### Point defects in crystals that contain cobalt: substitution energy and change in volume per atom

I ran PBE calculations in GPAW for 17 point defects in crystals that contain cobalt. The table gives the resulting substitution energy and change in volume per atom for each of them.

```
crystal,crystal structure,defect,substitution energy (eV),change in volume (%)
Co3O4,Fd-3m,"Al-doped, cell of 28 atoms",-3.7,-0.495
Ga3CoCu,P3m1,"Ir-doped, cell of 30 atoms",-0.4,1.735
CoP3,Im-3,"Ir-doped, cell of 32 atoms",-0.3,1.940
Fe9Co7,Pm-3m,"Al-doped, cell of 32 atoms",-0.3,0.360
CoGe,P2_13,"Pd-doped, cell of 32 atoms",0.0,1.766
CoSi,P2_13,"Al-doped, cell of 32 atoms",0.1,0.648
YGa5Co,P4/mmm,"Zr-doped, cell of 28 atoms",0.3,-1.691
Co3Sn2S2,R-3m,"Ge-doped, cell of 28 atoms",0.4,-1.258
Co4SiGe3,R3,"Ga-doped, cell of 32 atoms",0.4,0.788
GaCo,CsCl type,"Cu-doped, cell of 32 atoms",0.6,-0.461
Co3NiSi8,Pmmm,"Fe-doped, cell of 24 atoms",0.6,0.241
AlCo2Si2,P-3m1,"Ga-doped, cell of 30 atoms",0.6,0.252
CoSi2,fluorite,"Ga-doped, cell of 24 atoms",0.7,1.249
Co4Si3Ge,R3,"Sn-doped, cell of 32 atoms",1.3,1.989
Al6CoRh,P-6m2,"Sn-doped, cell of 32 atoms",1.9,1.918
TiGa5Co,P4/mmm,"W-doped, cell of 28 atoms",2.8,-0.158
CoNiSi4,P4/mmm,"Ag-doped, cell of 24 atoms",3.2,4.204
```

Of all entries, Ag-doped CoNiSi4 has the largest change in volume per atom, at 4.204 %, and Zr-doped YGa5Co the smallest, at -1.691 %. I find no clear connection between change in volume per atom and substitution energy among these crystals.

The defects are neutral, and their energies are given for atoms exchanged with the pure elements.